We ran PW91 in VASP on 11 crystals of space group P4/mmm. What came out is the mean nearest-neighbour distance and band gap you see in the table. One column doesn't come from the calculations: the mean atomic mass. You get that from the formula.

| crystal | mean nearest-neighbour distance (Å) | band gap (eV) | mean atomic mass (u) |
|---|---|---|---|
| CaMgF4 | 2.2388 | 6.25 | 23.40 |
| LaYAl2O6 | 2.0328 | 3.15 | 37.78 |
| ZnAgPt2 | 2.7996 | 0.00 | 140.85 |
| Sr2ScNbO6 | 2.1587 | 0.71 | 40.91 |
| RuMo | 2.7511 | 0.00 | 98.51 |
| Ba2ScNbO6 | 2.1994 | 0.40 | 50.85 |
| CaCoO2 | 2.0429 | 0.00 | 32.75 |
| Ca2ScNbO6 | 2.1290 | 1.36 | 31.40 |
| Sr2NbGaO6 | 2.1294 | 0.71 | 43.39 |
| Mg2ScNbO6 | 2.0946 | 0.99 | 28.25 |
| TaAl2Rh | 2.7778 | 0.00 | 84.46 |

Put the band gap next to the mean atomic mass. Mostly, when one goes up, the other goes down. Here's an exception. The band gap of Sr2NbGaO6, 0.71 eV, is larger than the 0.00 eV of CaCoO2. Even so, the mean atomic mass of Sr2NbGaO6 is higher: 43.39 u, where CaCoO2 has 32.75 u. Put LaYAl2O6 and Mg2ScNbO6 side by side as well. Band gap: 3.15 eV for LaYAl2O6, 0.99 eV for Mg2ScNbO6. So LaYAl2O6 is the one with the larger band gap. Mean atomic mass: 37.78 u for LaYAl2O6, 28.25 u for Mg2ScNbO6. Here the mean atomic mass of LaYAl2O6 is the higher one. There are 3 crystals here that contain calcium. On average their band gap is 2.54 eV, against 0.74 eV for the remaining ones. Here's a series where just one element moves down its group: Mg2ScNbO6 0.99 eV, Ca2ScNbO6 1.36 eV, Sr2ScNbO6 0.71 eV, Ba2ScNbO6 0.40 eV. The band gap goes up at some steps and down at others.

Band gaps from PW91 are usually smaller than measured ones.